Degree of spin polarisation near the Fermi level and Fermi velocity of crystals that contain ruthenium

The values of degree of spin polarisation near the Fermi level and Fermi velocity in this table are calculated, not measured. They come from LDA runs in Quantum ESPRESSO for 7 crystals that contain ruthenium. All calculations start from structures that had been relaxed with PBEsol.

\begin{tabular}{lrr}
\hline
crystal & degree of spin polarisation (\%) & mean Fermi velocity (×10⁵ m/s) \\
\hline
Co2NiRu (P4/mmm) & 3.72 & 2.714 \\
CoNiRu (I4mm) & 6.25 & 2.988 \\
CoCuRu2 (Pmm2) & 23.13 & 2.527 \\
CoNi2Ru (P3m1) & 33.81 & 2.557 \\
CoNi2Ru (P-6m2) & 35.93 & 2.519 \\
NiCu2Ru (P4/mmm) & 41.37 & 2.069 \\
MnRu (CsCl type) & 64.93 & 4.616 \\
\hline
\end{tabular}

These data show no clear trend of Fermi velocity with degree of spin polarisation near the Fermi level. The degree of spin polarisation near the Fermi level ranges from 3.72 % for Co2NiRu to 64.93 % for MnRu.